Calculated net spin moment per atom and work function of films that contain iron

In this example we look at 6 films that contain iron. For each of them the table gives the net spin moment per atom and work function, all calculated with revPBE using GPAW 26.7.0. The geometry of each crystal was taken from a previous relaxation, which used PBEsol as its method.

| crystal | crystal structure | film | net moment per atom (μB) | work function (eV) |
|---|---|---|---|---|
| Fe3NiB4(001) | – | 8 Å, Ni at the surface | 0.62 | 4.869 |
| Fe3CoB4(001) | – | 8 Å, Co at the surface | 0.67 | 4.817 |
| Cd3Fe2O5(001) | – | 12 Å, Fe at the surface | 0.83 | 3.463 |
| FeB(001) | – | 8 Å, Fe at the surface | 0.83 | 4.609 |
| MnFe3B4(001) | – | 8 Å, Mn at the surface | 0.91 | 4.475 |
| Fe2As(001) | P4/nmm | 17.3 Å | 1.10 | 3.703 |

If we sort the table by net spin moment per atom, Fe2As(001) comes out on top with 1.10 μB, and Fe3NiB4(001) sits at the bottom with 0.62 μB. There is a clear inverse trend between the net spin moment per atom and the work function. On the whole, the crystals with a larger net spin moment per atom show a smaller work function. We should not expect the rule to hold for every pair. For MnFe3B4(001) and Cd3Fe2O5(001), the net spin moment per atom values are 0.91 μB and 0.83 μB, so MnFe3B4(001) has the larger one, but the work function values are 4.475 eV and 3.463 eV, and the work function of MnFe3B4(001) is larger.